### Computed change in volume per atom and distance to the site's neighbours across a set of point defects in crystals that contain palladium

All values of change in volume per atom and distance to the site's neighbours in this table come from PET-OMat-S calculations performed with UPET on 11 point defects in crystals that contain palladium.

| crystal | crystal structure | defect | change in volume (%) | mean distance to neighbours (Å) |
|---|---|---|---|---|
| PdSe2 | Pa-3 | 12.5% Co | -2.807 | 2.4397 |
| PdAs2 | Pa-3 | Cu-doped, cell of 24 atoms | -0.542 | 2.5062 |
| PdIrGe | P4/nmm | In-doped, cell of 24 atoms | 2.195 | 2.5478 |
| Ni2Pd4Ge3 | Amm2 | 6.25% Li | -0.488 | 2.5523 |
| PdPtTeS | Pmm2 | 25% Sb | -0.416 | 2.5718 |
| Ga5Pd | I4/mcm | Co-doped, cell of 24 atoms | -2.489 | 2.5841 |
| Ni5Pd3 | Pm | 16.7% Co | -2.455 | 2.6302 |
| FeCo3Pd2 | P3m1 | 25% Cu | 0.431 | 2.6575 |
| Pd | fcc | Co-doped, cell of 27 atoms | -0.920 | 2.7456 |
| TaPd3 | I4/mmm | Pt-doped, cell of 36 atoms | 0.064 | 2.8044 |
| SrPd5 | P6/mmm | Zr-doped, cell of 36 atoms | -1.226 | 3.2915 |

Across the table, the change in volume per atom ranges from -2.807 % for PdSe2 with 12.5% Co to 2.195 % for In-doped PdIrGe. For these entries, knowing the change in volume per atom does not allow the distance to the site's neighbours to be judged in any clear way.